I've put the mean nearest-neighbour distance, electronic permittivity and elastic constant C13 of 9 crystals of space group R3m into the table below. The figures come from PBEsol calculations run in VASP 6.6.1.

| crystal | mean nearest-neighbour distance (Å) | electronic relative permittivity | C13 (GPa) |
|---|---|---|---|
| KNbS3 | 2.4984 | 12.64 | 37.42 |
| Al2AsP | 2.3928 | 8.90 | 42.18 |
| Zn2SeS | 2.3502 | 6.72 | 42.65 |
| CuTeCN | 1.5670 | 5.46 | 24.88 |
| MgZnS2 | 2.3516 | 5.06 | 43.35 |
| ScInO3 | 2.0811 | 4.70 | 88.64 |
| InAsO3 | 1.8753 | 3.84 | 47.88 |
| Rb2IBrO6 | 2.0104 | 3.39 | 12.78 |
| NaAgCl2 | 2.5718 | 2.96 | 20.89 |

Of all the crystals here, KNbS3 has the highest electronic permittivity (12.64) and NaAgCl2 the lowest (2.96). Comparing electronic permittivity with mean nearest-neighbour distance across these crystals, I find no recognisable pattern. If you take the 3 crystals that contain sulfur, their mean electronic permittivity comes to 8.14, against 4.88 for the remainder.